### Log entry: minimum direct gap and electron affinity of films that contain arsenic

For 9 films that contain arsenic I ran HSE06@PBE calculations in GPAW to get the minimum direct gap and electron affinity. The values are in the table. I used structures relaxed beforehand with PBE.

| crystal | crystal structure | film | minimum direct gap (eV) | electron affinity (eV) |
|---|---|---|---|---|
| AlGa3AsP3(010) | Cm | 5.9 Å | 1.293 | 4.706 |
| As2Te3(100) | C2/m | 7.0 Å | 1.188 | 4.131 |
| Al4Ga2As3P3(100) | – | 8 Å, P at the surface | 2.258 | 3.904 |
| GaInAsP(11-20) | R3m | 10.4 Å | 1.585 | 3.871 |
| AlGa2SbAs2(010) | Cm | 8.4 Å | 1.705 | 3.700 |
| AlIn2AsP2(11-20) | P3m1 | 8.3 Å | 2.006 | 3.694 |
| Ga2AsP(110) | Pmc2_1 | 6.9 Å | 2.066 | 3.539 |
| Na2LiGaAs2(110) | Cmce | 9.2 Å | 1.501 | 3.131 |
| K2NaAlAs2(010) | Ibam | 15.1 Å | 1.532 | 1.093 |

I get the smallest minimum direct gap for As2Te3(100) (1.188 eV) and the largest minimum direct gap for Al4Ga2As3P3(100) (2.258 eV). In these crystals the electron affinity and the minimum direct gap look unrelated.